Listed below are 13 crystals of space group F-43m with their density, transverse speed of sound and mean nearest-neighbour distance, all calculated with PET-OMAD-S using UPET.

| crystal | density (g/cm³) | transverse speed of sound (km/s) | mean nearest-neighbour distance (Å) |
|---|---|---|---|
| Na2CdPb | 6.1 | 1.315 | 3.18 |
| Na2AuSn | 7.2 | 1.504 | 3.00 |
| MoTeS | 6.5 | 1.552 | 2.51 |
| GaInSb2 | 5.6 | 1.994 | 2.71 |
| TiNbMo2 | 8.8 | 2.276 | 2.74 |
| Li2CuSn | 5.4 | 2.346 | 2.69 |
| HfAlIrRu | 13.8 | 2.880 | 2.69 |
| NbRuMo2 | 10.4 | 2.882 | 2.71 |
| MgZnAl4O8 | 4.1 | 5.044 | 1.92 |
| Si7PbC8 | 4.6 | 5.443 | 1.91 |
| Si7SnC8 | 3.9 | 6.137 | 1.90 |
| TiSi5N8 | 4.1 | 6.142 | 1.85 |
| Si7GeC8 | 3.6 | 6.860 | 1.89 |

The values of transverse speed of sound span from 6.860 km/s for Si7GeC8 down to 1.315 km/s for Na2CdPb. A larger mean nearest-neighbour distance mostly goes with a lower transverse speed of sound in this table. Compared with MoTeS, NbRuMo2 goes against the tendency. Its mean nearest-neighbour distance is larger (2.71 Å against 2.51 Å), but its transverse speed of sound is higher (2.882 km/s against 1.552 km/s). The series Si7GeC8 6.860 km/s, Si7SnC8 6.137 km/s, Si7PbC8 5.443 km/s shows a transverse speed of sound that falls with every step down the group. Crystals that contain silicon, 4 in number, have a mean transverse speed of sound of 6.146 km/s, while the rest average 2.421 km/s.